Single layers and their calculated electron affinity, ionisation energy and minimum direct gap

The table below lists the electron affinity, ionisation energy and minimum direct gap of 14 single layers, all calculated with PBE+D3(BJ) in GPAW.

```
crystal      electron affinity (eV)  ionisation energy (eV)  minimum direct gap (eV)
MgBr2                         2.467                     7.3                     4.86
Re3Te2Se2Br                   5.032                     5.8                     0.93
SiGe2P3                       3.930                     5.7                     1.78
Bi4TeSe5                      4.923                     5.9                     1.28
Bi2Se2S                       4.973                     5.9                     1.26
MnS2                          5.078                     5.8                     0.81
Mo2SeS3                       4.037                     5.7                     1.69
Pt2SnS6                       4.414                     6.4                     2.01
WMo2Se2S4                     3.894                     5.6                     1.70
ScBiS3                        4.389                     6.5                     2.22
Ti2SeS3                       5.852                     6.3                     0.47
Sc2CdSe4                      4.119                     5.4                     1.41
Hg2SiO4                       3.823                     6.6                     2.90
CaCdH4O4                      1.722                     4.6                     2.90
```

In most of the table, the minimum direct gap falls as the electron affinity rises, so that a larger electron affinity tends to come with a smaller minimum direct gap. Pt2SnS6 and Mo2SeS3 go against this. Although Pt2SnS6 has the larger electron affinity of the two (4.414 eV and 4.037 eV), its minimum direct gap of 2.01 eV is larger than the 1.69 eV of Mo2SeS3. The minimum direct gap is largest for MgBr2, at 4.86 eV, and smallest for Ti2SeS3, at 0.47 eV. Splitting the table in two, we find a mean minimum direct gap of 1.25 eV for the 7 crystals that contain selenium and of 2.50 eV for the rest.